### Band gap and ionisation energy for a set of films that contain nitrogen: calculated values

The following table contains 12 films that contain nitrogen. For each, the band gap and ionisation energy were computed with r2SCAN in the unnamed code.

```
crystal          crystal structure    film  band gap (eV)  ionisation energy (eV)
BN(10-10)                 wurtzite   6.6 Å          4.862                   5.890
Hf2CN4(10-11)                P-3m1  14.2 Å          2.985                   5.745
Mg2SbN3(110)                Cmc2_1  15.4 Å          1.571                   5.623
Lu2Si3N4O3(100)            P-42_1m   3.8 Å          2.954                   5.388
Al2GaIn3N6(010)                 Cm  10.0 Å          1.078                   5.278
Al4PN3(11-20)                 P3m1   4.9 Å          1.859                   5.228
In2PN(11-20)                  P3m1   9.7 Å          0.467                   5.195
MgSiN2(11-20)                 P3m1  10.8 Å          2.081                   4.708
ScInN2(11-20)                 R-3m   6.5 Å          0.319                   4.362
ScN(001)                 rock salt  13.4 Å          0.353                   3.685
Sc4AlInN6(010)                C2/m   9.4 Å          1.345                   3.625
AcN(10-10)                wurtzite   3.7 Å          0.410                   1.940
```

As a rule, the crystals whose ionisation energy is higher are also those whose band gap is larger. The tendency is not without exceptions. One departure from the trend concerns Al2GaIn3N6(010) and MgSiN2(11-20). With an ionisation energy of 5.278 eV, Al2GaIn3N6(010) lies above MgSiN2(11-20) at 4.708 eV, but its band gap, 1.078 eV, is smaller than that of MgSiN2(11-20), 2.081 eV. For the 3 crystals that contain scandium, the ionisation energy averages 3.891 eV. The corresponding figure for the other crystals is 4.999 eV.